Table of substitution energy, distance to the site's neighbours and change in volume per atom for point defects in crystals that contain germanium

This table lists the substitution energy, distance to the site's neighbours and change in volume per atom of 12 point defects in crystals that contain germanium, which I calculated with PBE in VASP.

| crystal | crystal structure | defect | substitution energy (eV) | mean distance to neighbours (Å) | change in volume (%) |
|---|---|---|---|---|---|
| Si2GeN4 | I-42d | B-doped, cell of 28 atoms | 0.3 | 1.62 | -3.9 |
| Si2Ge3Sn | P3m1 | Al-doped, cell of 24 atoms | -0.3 | 2.47 | -2.3 |
| Si7Ge | P-4m2 | P-doped, −3% biaxial strain in the (001) plane, cell of 32 atoms | 0.2 | 2.34 | -0.4 |
| GeSnO4 | Cmmm | Al-doped, cell of 24 atoms | -1.9 | 1.95 | -0.1 |
| Ge | P6_3/mmc | Al-doped, cell of 32 atoms | 0.2 | 2.48 | 0.1 |
| Si4Ge2SnC3 | R3m | As-doped, cell of 30 atoms | 0.0 | 2.35 | 0.1 |
| SiGe5N8 | Pm | Al-doped, cell of 28 atoms | -1.4 | 1.86 | 0.3 |
| Ge3N4 | P6_3/m | Al-doped, cell of 28 atoms | -1.3 | 1.86 | 0.3 |
| TiPtGe | half-Heusler | Au-doped, cell of 24 atoms | 2.2 | 2.64 | 0.9 |
| Si3Ge | P3m1 | Mg-doped, cell of 36 atoms | 1.9 | 2.58 | 1.6 |
| Al3Pd4Ge | R3 | Sb-doped, cell of 32 atoms | 0.9 | 2.91 | 1.7 |
| Co4Si3Ge | R3 | Sn-doped, cell of 32 atoms | 1.3 | 2.66 | 2.1 |

I see a tendency for crystals with a larger distance to the site's neighbours to have a higher substitution energy too, with some exceptions. Against this tendency, the substitution energy of Al-doped Si2Ge3Sn (-0.3 eV) is lower than that of B-doped Si2GeN4 (0.3 eV), although Al-doped Si2Ge3Sn has a larger distance to the site's neighbours (2.47 Å against 1.62 Å).

I find the highest substitution energy for Au-doped TiPtGe (2.2 eV) and the lowest substitution energy for Al-doped GeSnO4 (-1.9 eV). The mean substitution energy comes to -0.8 eV over the 3 crystals that contain nitrogen, and to 0.5 eV over all others.

These are neutral defects. Any atom added or removed is taken from or given to the pure element.